Computed lattice parameter a, minimum direct gap and formation energy for a set of crystals of space group P3m1 that contain phosphorus

The table contains 6 crystals of space group P3m1 that contain phosphorus. For each crystal it shows the lattice parameter a, minimum direct gap and formation energy, calculated with WC in SIESTA 5.4.2.

| crystal | a (Å) | minimum direct gap (eV) | formation energy (eV/atom) |
|---|---|---|---|
| Al2Ga3InP6 | 3.9165 | 0.95 | −0.4011 |
| Al2GaAsP2 | 3.9335 | 1.52 | −0.4844 |
| Ga5InAs3P3 | 3.9804 | 0.24 | −0.2947 |
| AlGa2As2P | 3.9829 | 0.97 | −0.4053 |
| Ga2InAs2P | 4.0848 | 0.27 | −0.2858 |
| Al2SbP | 4.1127 | 0.25 | −0.2759 |

The lattice parameter a is largest for Al2SbP, at 4.1127 Å, and smallest for Al2Ga3InP6, at 3.9165 Å. Crystals with a larger lattice parameter a mostly have a higher formation energy as well. This is a tendency, not a strict rule. The tendency does not hold for Al2GaAsP2 and Al2Ga3InP6. For Al2GaAsP2, the lattice parameter a is 3.9335 Å and the formation energy is −0.4844 eV/atom. For Al2Ga3InP6, they are 3.9165 Å and −0.4011 eV/atom. So Al2GaAsP2 has the larger lattice parameter a but the lower formation energy. For Ga5InAs3P3 and AlGa2As2P, the lattice parameter a is 3.9804 Å and 3.9829 Å, respectively, which is nearly the same. The formation energy is −0.2947 eV/atom and −0.4053 eV/atom, which is clearly different.